Formation energy and mean nearest-neighbour distance for a set of crystals that contain magnesium

The formation energy and mean nearest-neighbour distance listed here for 13 crystals that contain magnesium are calculated values. We obtained them with PET-OMAD-S in UPET.

```
crystal,structure,formation energy (eV/atom),mean nearest-neighbour distance (Å)
Mg3Sn,P6_3/mmc,-0.1397,3.1384
CaMg14Zr,P-6m2,0.0306,3.1252
MgAl4,C2/m,0.0226,2.8469
MgSiSb2,R-3m,0.0155,2.8200
MgCdHgTe3,P3m1,-0.4409,2.8020
MgPbTeSe,P3m1,-0.5912,2.7654
Mg5Zn5Au2,Pm,-0.0440,2.7329
Mg2GePBr3,P4/mmm,-0.8939,2.7000
Mg2PdPt,C2/m,-0.5432,2.6932
MgPb2S3,Pmn2_1,-0.8066,2.6552
Mg3SbP,Cmme,-0.3615,2.6213
MgZn2CdS4,I-42m,-0.9145,2.3709
MgZn2S3,Pmn2_1,-1.0172,2.3397
```

Across the table, a higher formation energy tends to go with a larger mean nearest-neighbour distance. Mg3SbP and MgPbTeSe go against this tendency. Mg3SbP has the higher formation energy of the two (-0.3615 eV/atom against -0.5912 eV/atom), yet its mean nearest-neighbour distance (2.6213 Å) is smaller than that of MgPbTeSe (2.7654 Å).